## Crystals of space group P-4m2: mean nearest-neighbour distance, density and formation energy

The following mean nearest-neighbour distance, density and formation energy values were obtained from VASP 6.6.1 calculations with PBEsol. The set comprised 8 crystals of space group P-4m2.

| crystal | mean nearest-neighbour distance (Å) | density (g/cm³) | formation energy (eV/atom) |
|---|---|---|---|
| ScAl5N6 | 1.918 | 3.30 | −1.491 |
| ScGa5N6 | 1.965 | 5.59 | −0.769 |
| Zr2SiGeS2 | 2.612 | 5.68 | −1.303 |
| Zn3HgSe4 | 2.472 | 6.18 | −0.536 |
| HfSn3Se8 | 2.632 | 6.30 | −0.404 |
| ScIn5N6 | 2.143 | 6.36 | −0.300 |
| GeSn2Pb | 2.740 | 6.49 | 0.145 |
| Mn3FeNi3Pt | 2.515 | 10.29 | 0.000 |

As a rule, where the density was higher, the formation energy was higher too. Against the tendency, Zr2SiGeS2 shows a higher density than ScGa5N6 (5.68 g/cm³ vs. 5.59 g/cm³), while its formation energy is lower (−1.303 eV/atom vs. −0.769 eV/atom).

Of all entries, GeSn2Pb had the highest formation energy (0.145 eV/atom) and ScAl5N6 the lowest (−1.491 eV/atom). In the series ScAl5N6 −1.491 eV/atom, ScGa5N6 −0.769 eV/atom, ScIn5N6 −0.300 eV/atom, where one element moved down a group, the formation energy rose at each step.